The longitudinal speed of sound, elastic constant C13 and shear modulus shown for these 10 crystals that contain nitrogen are calculated values, obtained with MACE-MPA-0 in MACE.

```json
[
  {"crystal": "MnSnPN", "structure": "P3m1", "longitudinal speed of sound (km/s)": 3.841, "C13 (GPa)": 47.3, "shear modulus (GPa)": 18},
  {"crystal": "YAlAsN", "structure": "P3m1", "longitudinal speed of sound (km/s)": 4.990, "C13 (GPa)": 52.0, "shear modulus (GPa)": 17},
  {"crystal": "TaNbN2", "structure": "P3m1", "longitudinal speed of sound (km/s)": 5.375, "C13 (GPa)": 195.8, "shear modulus (GPa)": 43},
  {"crystal": "Ga5P4N", "structure": "R3m", "longitudinal speed of sound (km/s)": 5.616, "C13 (GPa)": 47.9, "shear modulus (GPa)": 39},
  {"crystal": "ScHf4N5", "structure": "I4/m", "longitudinal speed of sound (km/s)": 6.299, "C13 (GPa)": 153.1, "shear modulus (GPa)": 150},
  {"crystal": "Zr2CrN3", "structure": "I4/mmm", "longitudinal speed of sound (km/s)": 7.454, "C13 (GPa)": 140.7, "shear modulus (GPa)": 107},
  {"crystal": "ZrTiN2", "structure": "P4/mmm", "longitudinal speed of sound (km/s)": 8.215, "C13 (GPa)": 140.0, "shear modulus (GPa)": 125},
  {"crystal": "TiMoCN", "structure": "P3m1", "longitudinal speed of sound (km/s)": 8.281, "C13 (GPa)": 237.7, "shear modulus (GPa)": 116},
  {"crystal": "NbAlN2", "structure": "R-3m", "longitudinal speed of sound (km/s)": 8.616, "C13 (GPa)": 125.7, "shear modulus (GPa)": 153},
  {"crystal": "Al2GaN3", "structure": "P3m1", "longitudinal speed of sound (km/s)": 8.870, "C13 (GPa)": 77.8, "shear modulus (GPa)": 109}
]
```

In most rows, longitudinal speed of sound and shear modulus move together: a higher longitudinal speed of sound usually comes with a higher shear modulus. One pair that goes against it is Al2GaN3 and ScHf4N5. Although Al2GaN3 has the higher longitudinal speed of sound, 8.870 km/s compared with 6.299 km/s, its shear modulus of 109 GPa is lower than the 150 GPa of ScHf4N5. Of all the crystals listed, NbAlN2 has the highest shear modulus (153 GPa) and YAlAsN the lowest shear modulus (17 GPa).